### Crystals of space group P6_3/mmc that contain copper: calculated density of states near the Fermi level, net spin moment per atom and formation energy

Using PBEsol in VASP 6.6.1, we calculate the density of states near the Fermi level, net spin moment per atom and formation energy for each of 6 crystals of space group P6_3/mmc that contain copper. The table shows the values.

```
crystal  DOS within 0.2 eV of the Fermi level (states/eV per atom)  net moment per atom (μB)  formation energy (eV/atom)
InCoCu                                                         0.7                     0.358                        0.17
CsCuCl3                                                        0.7                     0.200                       −1.16
TiCuBi                                                         1.0                     0.277                        0.06
CoCu3                                                          1.1                     0.327                        0.19
CoCuPt                                                         1.3                     0.697                        0.12
EuCuSb                                                         1.6                     2.336                       −0.75
```

No clear tendency connects net spin moment per atom and formation energy in the table. CsCuCl3 gives the lowest formation energy we find in this table, −1.16 eV/atom, while CoCu3 gives the highest formation energy, 0.19 eV/atom. Among the crystals that contain cobalt, 3 in all, the mean formation energy is 0.16 eV/atom. For the rest it is −0.62 eV/atom.